The density of states near the Fermi level and formation energy of 16 crystals that contain chromium fill the table below. None of these numbers is measured. VASP computes them all with rev-vdW-DF2.

| crystal | structure | DOS within 0.2 eV of the Fermi level (states/eV per atom) | formation energy (eV/atom) |
|---|---|---|---|
| CrNiCl6 | R3 | 0.86 | −0.956 |
| CrNiBr3Cl3 | R3 | 0.78 | −0.867 |
| VCrTe4 | P2/m | 0.74 | −0.212 |
| CrRuBr3Cl3 | R3 | 0.76 | −0.859 |
| CrSbI | P-6m2 | 0.77 | 0.053 |
| CrSe2 | CdI2 type | 0.58 | −0.442 |
| TiCrS4 | P2/m | 0.39 | −1.077 |
| CrPtTe4 | P2/m | 0.38 | −0.245 |
| Cr2BiIBr2 | Pmm2 | 0.47 | −0.357 |
| CrCuTe2 | P-4m2 | 0.58 | 0.013 |
| TaCrTe4 | P2/m | 0.41 | −0.216 |
| CrB | I4_1/amd | 0.54 | −0.535 |
| CrWTe4 | P-6m2 | 0.41 | −0.038 |
| CrNiAs2Se6 | C2 | 0.28 | −0.182 |
| Zn2CrSe4 | P-42m | 0.34 | −0.365 |
| CrMoN3F3 | Cm | 0.21 | −1.039 |

The density of states near the Fermi level ranges from 0.21 states/eV per atom for CrMoN3F3 up to 0.86 states/eV per atom for CrNiCl6. The density of states near the Fermi level and the formation energy show no clear relation in this table. The density of states near the Fermi level barely separates CrNiBr3Cl3 (0.78 states/eV per atom) from CrSbI (0.77 states/eV per atom). The formation energy does, with −0.867 eV/atom against 0.053 eV/atom.